# Density and Drude plasma energy of crystals of two elements

This table covers density and Drude plasma energy for 16 crystals of two elements. The numbers come from calculations. They were run in the unnamed code with r2SCAN+rVV10.

```
crystal  structure  density (g/cm³)  Drude plasma energy (eV)
InNi3       I4/mmm            9.698                       4.4
Al2Ni       P2_1/m            4.729                       4.5
CuPd     CsCl type           10.814                       6.0
AgPd        P4/nmm           11.321                       6.4
CoSi2     fluorite            5.115                       6.6
CoW         P4/mmm           15.811                       6.7
CuW         P4/mmm           15.134                       6.8
LiPd     CsCl type            7.379                       7.2
RhW         P4/mmm           16.404                       7.3
AuSn2         R-3m            9.761                       7.4
IrW         P4/mmm           21.143                       7.4
Al5Ni         C2/m            3.709                       7.5
AgSn2         R-3m            7.663                       8.1
AlPd     CsCl type            7.861                       8.3
InAg3       I4/mmm           10.127                       8.8
CuSn2     fluorite            7.650                       8.9
```

In this set, the Drude plasma energy does not follow the density in any clear way. CuSn2 has the highest Drude plasma energy in the table, at 8.9 eV. InNi3 has the lowest, at 4.4 eV.

Here the Drude plasma energy grows steadily: CoW 6.7 eV, RhW 7.3 eV, IrW 7.4 eV. The only change is one element, going down its group. Compare InNi3 with AuSn2. The density is almost equal, 9.698 g/cm³ against 9.761 g/cm³. The Drude plasma energy is not: 4.4 eV against 7.4 eV.